Minimum direct gaps for a set of crystals of space group I4mm that contain oxygen

Given: the minimum direct gaps of 8 crystals of space group I4mm that contain oxygen, as calculated with SCAN in VASP. A separate method, r2SCAN, was used to relax the structures first. The mean atomic mass is not a calculated result. It follows from the formula.

```
crystal    minimum direct gap (eV)  mean atomic mass (u)
Ca3HfGeO7                      3.9                 40.28
Sr3HfGeO7                      3.7                 52.16
Ba3HfGeO7                      3.2                 64.59
ZrTiPb2O6                      3.1                 64.95
ZrTiGe2O6                      3.0                 38.03
TaSbO5                         2.5                 54.67
TaNbO5                         1.7                 50.55
W3MoO12                        0.6                 52.47
```

The largest minimum direct gap belongs to Ca3HfGeO7, at 3.9 eV, and the smallest minimum direct gap to W3MoO12, at 0.6 eV. No clear link between minimum direct gap and mean atomic mass appears in these data. For the 4 crystals that contain germanium, the mean minimum direct gap is 3.5 eV. For the rest it is 2.0 eV.